# Crystals of three elements compared by formation energy, volume per atom and density

For 8 crystals of three elements, the table gives the formation energy, volume per atom and density that PET-MAD-S 1.6+D3(BJ) calculations in UPET yield.

```
crystal   structure  formation energy (eV/atom)  volume per atom (Å³)  density (g/cm³)
LiHF2          R-3m                     -2.4883                 8.183            2.331
Al5AsP4         I-4                     -0.6912                20.678            2.680
Cd3HgSe4         Pm                     -0.6159                28.598            6.196
Hf3Si3N8        P-6                     -1.3904                13.273            6.540
Ba2ZnBi2       Ibam                     -0.9454                37.285            6.752
HfSi2N4        Imma                     -1.1700                 9.881            6.979
MoTeSe         C2/m                     -0.5186                23.146            7.234
W2Se3S         C2/m                     -0.7229                20.096            8.768
```

Of all entries, Ba2ZnBi2 has the largest volume per atom, at 37.285 Å³, and LiHF2 the smallest volume per atom, at 8.183 Å³. As a rule, the volume per atom is larger where the formation energy is higher. Al5AsP4 runs against this tendency: its formation energy is higher than that of Ba2ZnBi2 (-0.6912 eV/atom against -0.9454 eV/atom), yet its volume per atom is smaller (20.678 Å³ against 37.285 Å³).